Calculated density of states near the Fermi level and work function for 11 films with (0001) faces follow. Method: PBEsol, program: Quantum ESPRESSO. Structures were relaxed beforehand with PBE.

```
crystal,crystal structure,film,DOS within 0.2 eV of the Fermi level (states/eV per atom),work function (eV)
Pd(0001),hcp,4.6 Å,2.394,5.4
Ti(0001),P6/mmm,10.4 Å,1.397,3.7
Cs(0001),hcp,13.2 Å,1.236,2.1
Mn3Ir(0001),–,"8 Å, Mn at the surface",1.222,5.1
FeCo2(0001),P-3m1,18.5 Å,1.191,5.1
Ir2Ru(0001),CdI2 type,13.4 Å,1.090,5.4
Ru(0001),hcp,12.9 Å,1.024,5.2
Co(0001),hcp,18.1 Å,0.876,5.1
Tl(0001),hcp,8.3 Å,0.826,3.7
Ga3Ni2(0001),P-3m1,4.9 Å,0.574,4.7
Sn3H(0001),–,"12 Å, H-capped, H at the surface",0.030,4.5
```

Cs(0001) (1.236 states/eV per atom) and Mn3Ir(0001) (1.222 states/eV per atom) are close in density of states near the Fermi level, yet their work function is 2.1 eV and 5.1 eV. The table gives no clear connection between density of states near the Fermi level and work function.